## Point defects in crystals that contain nickel: calculated change in volume per atom and distance to the site's neighbours

Using SevenNet, we computed the change in volume per atom and distance to the site's neighbours of 7 point defects in crystals that contain nickel at the SevenNet-0 level. The results are listed in the table.

| crystal | crystal structure | defect | change in volume (%) | mean distance to neighbours (Å) |
|---|---|---|---|---|
| NiRu | R-3m | Pt-doped, cell of 32 atoms | 1.077 | 2.68 |
| NiRu3 | P-6m2 | Mn-doped, +1% biaxial strain in the (0001) plane, cell of 36 atoms | 0.298 | 2.63 |
| Fe2Co3Ni3 | P4mm | 16.7% Pt | 2.376 | 2.56 |
| NiRuSi2 | Pmn2_1 | 12.5% Al | 0.812 | 2.54 |
| CaNi4O8 | R-3m | S-doped, cell of 26 atoms | 0.045 | 2.23 |
| Ni2SiO4 | spinel | Cr-doped, cell of 28 atoms | 1.692 | 1.81 |
| YNi5 | P6/mmm | 10% Fe | 1.079 | 2.42 |

- With a change in volume per atom of 2.376 %, Fe2Co3Ni3 with 16.7% Pt stands at the upper end of the range, while S-doped CaNi4O8, at 0.045 %, marks the lower end.
- Within this set, the distance to the site's neighbours and the change in volume per atom show no clear relation to each other.
- A comparison of Fe2Co3Ni3 with 16.7% Pt and NiRuSi2 with 12.5% Al reveals a clear difference in change in volume per atom (2.376 % and 0.812 %) despite nearly equal values of the distance to the site's neighbours (2.56 Å and 2.54 Å).